I ran LDA calculations in FLEUR for 18 crystals that contain titanium, and the table gives the resulting densities of states near the Fermi level. The geometries came from an earlier relaxation with r2SCAN. Unlike the other columns, the mean atomic mass came from the formula alone.

\begin{tabular}{lrr}
\hline
crystal & DOS within 0.2 eV of the Fermi level (states/eV per atom) & mean atomic mass (u) \\
\hline
TiTaAlC (P6\_3mc) & 0.339 & 66.95 \\
Ti2TaSi4Ge2 (C222) & 0.309 & 59.36 \\
HfTiSi2 (P2\_1/m) & 0.284 & 70.63 \\
Ti2NbN3 (I4/mmm) & 0.438 & 38.44 \\
TiTaSi2 (P4/mmm) & 0.647 & 71.25 \\
Ti3NbSi4 (Pmmm) & 0.621 & 43.61 \\
Ti3MoSi4 (Pm) & 0.598 & 43.99 \\
ZrHfTiRuN4 (P2/m) & 0.688 & 59.33 \\
HfTi3Si4 (Pmmm) & 0.569 & 54.30 \\
TiFeBi2O6 (R-3) & 0.520 & 61.77 \\
Ti3AlGe (Pm-3m) & 0.975 & 48.64 \\
Ti3MoGe2 (P-3m1) & 0.757 & 64.14 \\
Ti3AlC (Pm-3m) & 0.601 & 36.52 \\
TiTa2W3 (P2/m) & 1.004 & 160.21 \\
TiWO4 (I-4m2) & 0.318 & 49.28 \\
TiNi4Ge3 (Im-3m) & 0.709 & 62.57 \\
ScTiN2 (R-3m) & 0.327 & 30.21 \\
TiVN (P4/nmm) & 0.478 & 37.61 \\
\hline
\end{tabular}

There was no clear trend between the mean atomic mass and the density of states near the Fermi level in this set.